Here are 13 crystals of space group P4/nmm with their volume per atom and formation energy. Every value comes from a PET-OMAD-S calculation in UPET 0.3.1.

| crystal | volume per atom (Å³) | formation energy (eV/atom) |
|---|---|---|
| CsNaS | 29.3 | -1.113 |
| InBi | 29.0 | -0.016 |
| KCuTe | 26.2 | -0.496 |
| LaAl2Ag | 20.7 | -0.212 |
| CuAgSe | 16.8 | -0.039 |
| TaPd | 16.1 | -0.374 |
| TaRe | 16.0 | -0.155 |
| HfPtSiP | 15.6 | -0.704 |
| CaGeBN | 13.8 | -0.563 |
| MoP | 13.6 | -0.618 |
| RuSi | 13.0 | -0.534 |
| CuIr | 12.9 | 0.046 |
| ZrTaC2 | 11.7 | -0.841 |

In this table, formation energy and volume per atom show no clear relation. CsNaS has the largest volume per atom in the table, 29.3 Å³, while ZrTaC2 has the smallest, 11.7 Å³.